### Crystals of three elements: density, c-axis lattice thermal conductivity at 300 K and mean nearest-neighbour distance

The density, c-axis lattice thermal conductivity at 300 K and mean nearest-neighbour distance given here for 12 crystals of three elements are computed values. They come from PET-OMAD-S+D3(BJ) calculations carried out with UPET. The mean atomic mass is derived from the formula of each crystal. It is not an output of the calculations.

```
crystal,structure,density (g/cm³),c-axis lattice thermal conductivity at 300 K (W/(m K)),mean nearest-neighbour distance (Å),mean atomic mass (u)
MgGeN2,I-42d,4.49,64.52,1.9135,31.2
Be2TeSe,P-4m2,4.97,56.10,2.2713,56.1
GaAlSb2,P-4m2,5.07,29.86,2.6234,85.1
ScAlN2,R-3m,4.37,27.30,2.0926,25.0
Al5GaSb6,P-4m2,4.61,26.06,2.6311,77.9
Ga3AlAs4,R3m,5.04,22.28,2.4274,67.0
InAlSb2,P-4m2,5.23,10.05,2.6798,96.3
CaMg2Sb2,P-3m1,4.19,6.49,2.8704,66.4
MgZnTe2,P6_3mc,4.87,5.36,2.6381,86.2
CaClF,P4/nmm,3.25,2.80,2.5094,31.5
SrClF,P4/nmm,4.23,2.58,2.6355,47.4
Na2BrCl,P4/nmm,2.94,1.73,2.7624,40.3
```

The c-axis lattice thermal conductivity at 300 K of MgGeN2 is the highest in this set, at 64.52 W/(m K). At the other end, Na2BrCl has a c-axis lattice thermal conductivity at 300 K of 1.73 W/(m K). Crystals with a higher c-axis lattice thermal conductivity at 300 K tend to have a smaller mean nearest-neighbour distance. The trend is not strict. InAlSb2 and CaClF run against this trend. InAlSb2 has the higher c-axis lattice thermal conductivity at 300 K (10.05 W/(m K) against 2.80 W/(m K)). Yet its mean nearest-neighbour distance is larger, at 2.6798 Å against 2.5094 Å. The 3 crystals that contain chlorine have a mean c-axis lattice thermal conductivity at 300 K of 2.37 W/(m K). For the others, the mean is 27.56 W/(m K).